The table lists densities of states near the Fermi level for 6 crystals of space group Pm that contain silicon, calculated with PBEsol in ABINIT. The mean atomic mass is not a result of the calculations, but follows directly from the chemical formula.

```json
[
  {"crystal": "HfTiV2Si4", "DOS within 0.2 eV of the Fermi level (states/eV per atom)": 0.64, "mean atomic mass (u)": 55},
  {"crystal": "Ti3VSi3Ge", "DOS within 0.2 eV of the Fermi level (states/eV per atom)": 0.63, "mean atomic mass (u)": 44},
  {"crystal": "Ti3MoSi3Ge", "DOS within 0.2 eV of the Fermi level (states/eV per atom)": 0.58, "mean atomic mass (u)": 50},
  {"crystal": "Hf3NiSi4", "DOS within 0.2 eV of the Fermi level (states/eV per atom)": 0.45, "mean atomic mass (u)": 88},
  {"crystal": "TiPt4Si3", "DOS within 0.2 eV of the Fermi level (states/eV per atom)": 0.35, "mean atomic mass (u)": 114},
  {"crystal": "HfTiW2Si4", "DOS within 0.2 eV of the Fermi level (states/eV per atom)": 0.35, "mean atomic mass (u)": 88}
]
```

Crystals with a higher density of states near the Fermi level tend to have a lower mean atomic mass, though not in every case. A departure from this pattern is seen for HfTiV2Si4 and Ti3VSi3Ge. Their densities of states near the Fermi level are 0.64 states/eV per atom and 0.63 states/eV per atom, so HfTiV2Si4 has the higher density of states near the Fermi level, but the mean atomic masses are 55 u and 44 u, so the mean atomic mass of HfTiV2Si4 is higher.